All 16 crystals of space group P-6m2 in the table were run through MACE with MACE-MPA-0 to obtain their formation energy, elastic constant C33 and maximum zone-centre phonon frequency without LO shift.

| crystal | formation energy (eV/atom) | C33 (GPa) | max. phonon at Γ, no LO shift (cm⁻¹) |
|---|---|---|---|
| ScNbBr2N2 | -0.8156 | 121.55 | 944.6 |
| Al2GaInO6 | -2.1459 | 260.80 | 828.6 |
| YGaIn2O6 | -2.1729 | 214.15 | 646.7 |
| TiNbAlC | -0.6644 | 258.23 | 572.5 |
| Ta2NbN3 | -1.0982 | 777.71 | 549.0 |
| Al6CoPt | -0.4592 | 284.34 | 436.4 |
| ScCo4Si | -0.3519 | 272.35 | 404.3 |
| Al3Ni2Cu3 | -0.2886 | 269.38 | 361.3 |
| Sc2TlP3 | -0.7201 | 119.11 | 297.3 |
| TiMnFe4 | -0.1135 | 238.40 | 281.2 |
| Co2NiPd | 0.0955 | 371.74 | 251.2 |
| Co3Cu | 0.0573 | 333.53 | 244.8 |
| Ba2Zr2Te3Se3 | -1.3876 | 57.51 | 214.9 |
| InCu6Sn | 0.0063 | 172.18 | 196.3 |
| NbRu6Mo | -0.0984 | 529.76 | 195.6 |
| VPd4Ge | -0.2619 | 236.56 | 192.7 |

Looking down the maximum zone-centre phonon frequency without LO shift column, the values run from 192.7 cm⁻¹ for VPd4Ge to 944.6 cm⁻¹ for ScNbBr2N2. On the whole, formation energy and maximum zone-centre phonon frequency without LO shift move in opposite directions. Where the formation energy is higher, the maximum zone-centre phonon frequency without LO shift is mostly lower. An exception is ScCo4Si against Ba2Zr2Te3Se3. Its formation energy is higher (-0.3519 eV/atom against -1.3876 eV/atom), yet its maximum zone-centre phonon frequency without LO shift is higher (404.3 cm⁻¹ against 214.9 cm⁻¹).